### Maximum atomic spin moment, volume per atom, shear modulus and elastic constant C44 for a set of crystals of space group Pm-3m

For 6 crystals of space group Pm-3m, maximum atomic spin moment, volume per atom, shear modulus and elastic constant C44 were calculated with PBEsol using VASP. The results are given below.

```
crystal  max. spin moment of an atom (μB)  volume per atom (Å³)  shear modulus (GPa)  C44 (GPa)
NdB6                                3.124                   9.9                  114       68.1
Fe4N                                2.945                  10.1                   64       50.8
HfCr3N4                             2.557                   9.5                  170      140.6
Cr4CN3                              1.904                   8.3                  134       98.2
Mg3NiO4                             1.233                   9.1                  116      121.4
MgCo3C                              0.371                  10.4                  125      102.7
```

HfCr3N4 has the highest shear modulus, at 170 GPa. Fe4N has the lowest, at 64 GPa. Crystals with a higher elastic constant C44 tend to have a higher shear modulus as well. The tendency does not hold for Mg3NiO4 compared with Cr4CN3. With elastic constant C44 values of 121.4 GPa and 98.2 GPa, their shear moduli are 116 GPa and 134 GPa, so the shear modulus of Mg3NiO4 is lower.